# Table of effective electron mass and band gap for crystals that contain nitrogen

The table below lists the effective electron mass and band gap of 7 crystals that contain nitrogen, which we calculate with LDA (VWN) in FLEUR. All structures come from a prior relaxation with rev-vdW-DF2. The formula gives the mean atomic mass, so no calculation enters it.

| crystal | structure | mean atomic mass (u) | electron mass (mₑ) | band gap (eV) |
|---|---|---|---|---|
| BN | P-6m2 | 12.41 | 0.8 | 4.2 |
| GaN | P6_3/mmc | 41.87 | 0.2 | 1.3 |
| BN | P6_3/mmc | 12.41 | 0.5 | 3.4 |
| BN | Fmm2 | 12.41 | 0.5 | 3.2 |
| BN | R3m | 12.41 | 0.5 | 3.9 |
| AlN | P6_3/mmc | 20.49 | 0.3 | 1.8 |
| LaAgNCl | R3m | 74.06 | 0.4 | 1.4 |

The table shows a tendency for band gap and effective electron mass to rise together. Compare AlN with LaAgNCl: AlN has the larger band gap, 1.8 eV against 1.4 eV, while its effective electron mass of 0.3 mₑ is smaller than the 0.4 mₑ of LaAgNCl. At the top of the range for band gap stands BN (P-6m2) with 4.2 eV. At the bottom stands GaN with 1.3 eV. Along BN (P6_3/mmc) 3.4 eV, AlN 1.8 eV, GaN 1.3 eV, where one element moves down its group, the band gap falls step by step.